# Data on c-axis Drude plasma energy and product of resistivity and mean free path for crystals of space group P4/mmm

Calculations with LDA (VWN) in FLEUR MaX-R8.1 gave the c-axis Drude plasma energy and product of resistivity and mean free path shown here for 6 crystals of space group P4/mmm. The calculations used structures previously relaxed with PBEsol. Mean atomic masses are taken from the formulas, not from the calculations.

\begin{tabular}{lrrr}
\hline
crystal & c-axis Drude plasma energy (eV) & mean atomic mass (u) & resistivity × mean free path (×10⁻¹⁶ Ω m²) \\
\hline
PtIr & 9.08 & 193.7 & 3.936 \\
PdIr & 7.57 & 149.3 & 4.803 \\
CuIr & 6.25 & 127.9 & 4.398 \\
NiMo & 5.98 & 77.3 & 5.266 \\
NiCu & 5.34 & 61.1 & 6.601 \\
LiMg & 7.02 & 15.6 & 9.821 \\
\hline
\end{tabular}

Across the table, the product of resistivity and mean free path ranges from 3.936 ×10⁻¹⁶ Ω m² for PtIr to 9.821 ×10⁻¹⁶ Ω m² for LiMg. Crystals with a larger product of resistivity and mean free path tend to have a lower mean atomic mass.

Against the trend, PdIr, although its product of resistivity and mean free path (4.803 ×10⁻¹⁶ Ω m²) is larger than that of CuIr (4.398 ×10⁻¹⁶ Ω m²), has a mean atomic mass of 149.3 u, which is higher than the 127.9 u of CuIr. Splitting the table into the 3 crystals that contain iridium and the rest gives a mean product of resistivity and mean free path of 4.379 ×10⁻¹⁶ Ω m² for the first group and 7.229 ×10⁻¹⁶ Ω m² for the second.